### Computed net spin moment per atom and formation energy of selected crystals that contain cobalt

For 11 crystals that contain cobalt, the net spin moment per atom and formation energy given below were obtained from PBE calculations performed in VASP 6.6.1. The mean atomic mass follows from the formula alone and was not calculated.

| crystal | mean atomic mass (u) | net moment per atom (μB) | formation energy (eV/atom) |
|---|---|---|---|
| CoCuHg4 (P6_222) | 154 | 0.17 | 0.234 |
| YCoPb5 (P4/mmm) | 169 | 0.12 | 0.000 |
| Fe2CoPt (Pmm2) | 91 | 1.95 | -0.112 |
| Al7In3Co4 (P6_3/mmc) | 55 | 0.00 | -0.261 |
| Sc2HfCoB4 (C2/m) | 46 | 0.00 | -0.355 |
| BaCo6Ni3As5 (P6_3/mmc) | 69 | 0.09 | -0.356 |
| LaCo9P4 (I4/mcm) | 57 | 0.55 | -0.473 |
| Lu2Al3Co (P6_3/mmc) | 82 | 0.00 | -0.499 |
| Sc2Co3Si (P6_3/mmc) | 49 | 0.00 | -0.608 |
| Sc5Co4Si6 (Immm) | 42 | 0.00 | -0.794 |
| MgCoO2 (R3m) | 29 | 0.73 | -1.642 |

A higher mean atomic mass generally goes with a higher formation energy in this set. Lu2Al3Co and Al7In3Co4 depart from this tendency. Lu2Al3Co has the higher mean atomic mass (82 u against 55 u), yet its formation energy (-0.499 eV/atom) is lower than that of Al7In3Co4 (-0.261 eV/atom).